The entries in the table are the density and volume per atom of 8 crystals that contain niobium, computed with CHGNet 0.3.0 in the chgnet package. No calculation enters the mean atomic mass. It follows from the formula of each crystal.

| crystal | density (g/cm³) | volume per atom (Å³) | mean atomic mass (u) |
|---|---|---|---|
| NbPb2 (P6_222) | 11.71 | 24.0 | 169.10 |
| NbW (CsCl type) | 13.37 | 17.2 | 138.37 |
| NbW2Si6 (Fmmm) | 8.25 | 14.1 | 69.90 |
| TaNbO4 (P-42_1m) | 7.69 | 12.2 | 56.31 |
| TaNbO5 (C2/m) | 5.87 | 14.3 | 50.55 |
| CaTaNb2O6 (Amm2) | 6.91 | 12.1 | 50.28 |
| Na2NbOsO6 (R-3) | 5.92 | 11.9 | 42.51 |
| NbO2 (rutile) | 5.65 | 12.2 | 41.63 |

The largest volume per atom in the table belongs to NbPb2 (24.0 Å³), the smallest to Na2NbOsO6 (11.9 Å³). On the whole, the mean atomic mass is higher where the volume per atom is larger. NbO2 and CaTaNb2O6 show that the rule can fail. The volume per atom is larger for NbO2 (12.2 Å³) than for CaTaNb2O6 (12.1 Å³), whereas the mean atomic mass is lower for NbO2 (41.63 u) than for CaTaNb2O6 (50.28 u). The mean volume per atom is 12.5 Å³ for the 5 crystals that contain oxygen and 18.4 Å³ for all other crystals in the table.